Computed formation energy, density and volume per atom of selected crystals that contain nickel

Unnamed-code calculations at the r2SCAN level gave the formation energy, density and volume per atom of 19 crystals that contain nickel shown in the table. Unlike the other columns, the mean atomic mass is not calculated but taken from the formula.

```
crystal               formation energy (eV/atom)  mean atomic mass (u)  density (g/cm³)  volume per atom (Å³)
AlNi (Cmcm)                                −0.44                  42.8            5.815                 12.23
Al4Ni3Ru (Im-3m)                           −0.71                  48.1            6.573                 12.16
Ni4Si3Ge (R3)                              −0.28                  49.0            7.049                 11.53
Al4Ni11Cu (Pm-3m)                          −0.36                  51.1            7.666                 11.06
Ti2Ni (P-3m1)                              −0.06                  51.5            5.780                 14.79
Ni5PdC2 (C2)                                0.10                  53.0            8.605                 10.23
Ga2Ni2N (P4/mmm)                            0.36                  54.2            7.410                 12.14
FeCo8Ni3 (P-31m)                           −0.02                  58.6            9.046                 10.76
NiCu3 (P4/mmm)                              0.03                  62.3            9.295                 11.14
Al3NiIrRu (P4mm)                           −0.85                  72.2            9.336                 12.83
Ni3Cu3Sn2 (P-6m2)                          −0.05                  75.5            9.504                 13.19
Ni2PdIrSi2Ge2 (Pm)                         −0.43                  77.2            9.179                 13.96
Al8Ni2CuAgPt4 (Imm2)                       −0.70                  80.3            9.688                 13.77
Ni3Sn2 (Pnma)                              −0.22                  82.7            9.247                 14.85
In2Ni3Sn (P6/mmm)                          −0.22                  87.4            8.551                 16.97
Ba6Ni5Se15 (R32)                           −1.11                  88.5            5.667                 25.95
In2Ni (I4/mcm)                             −0.14                  96.1            8.621                 18.51
Al3Ni2Au3 (P4mm)                           −0.29                  98.7           11.272                 14.53
NiCuPd2Sn4 (C2/m)                          −0.30                 101.2            8.882                 18.93
```

- The volume per atom ranges from 10.23 Å³ for Ni5PdC2 to 25.95 Å³ for Ba6Ni5Se15.
- There is a tendency for the mean atomic mass to be higher in crystals whose volume per atom is larger.
- AlNi has a larger volume per atom than FeCo8Ni3 (12.23 Å³ against 10.76 Å³), but its mean atomic mass is lower (42.8 u against 58.6 u).
- Although Ti2Ni and Al3Ni2Au3 are close in volume per atom, at 14.79 Å³ and 14.53 Å³, their mean atomic mass values of 51.5 u and 98.7 u are clearly different.

Calculations of this kind do not show whether all of these crystals can be made. Some of them exist only on paper.